**Volume per atom and maximum atomic spin moment for crystals that contain oxygen**

We calculated the volume per atom and maximum atomic spin moment of 15 crystals that contain oxygen at the PBE+U level with VASP 6.6.1. The values are listed in the table below.

```
crystal                volume per atom (Å³)  max. spin moment of an atom (μB)
Mn2Sn4O9F2 (C2/m)                      14.3                               4.7
NaMnIrO4 (P4_322)                      12.4                               4.4
RbNb2FeO7 (Pmc2_1)                     13.9                               4.2
Ca2In2FeO6 (C2/m)                      13.8                               4.2
BaCr2Fe2O7 (R32)                       19.9                               4.1
TiFe2O4 (I4_1/amd)                     11.5                               3.7
Ca2Al2FeO6 (P1)                        12.9                               3.6
K2Ti4Mn2O13 (C2/m)                     12.9                               3.1
Cr4GeO8 (C2/m)                         11.7                               3.0
Cr8TlO13 (R-3)                         11.4                               2.9
Zn2CoW2O8 (C2/c)                       11.8                               2.7
Li3Ti2VO6 (C2/m)                        9.4                               2.4
K2Na4Ni2O5 (P4_2/mnm)                  16.2                               1.6
RbVI2O8 (P-1)                          17.6                               0.0
Cs2VTl3O4 (Ibam)                       32.6                               0.0
```

No clear relation between the volume per atom and the maximum atomic spin moment is apparent in this table. Calculations of this kind do not show whether all of these crystals can be made, and some of them exist only on paper.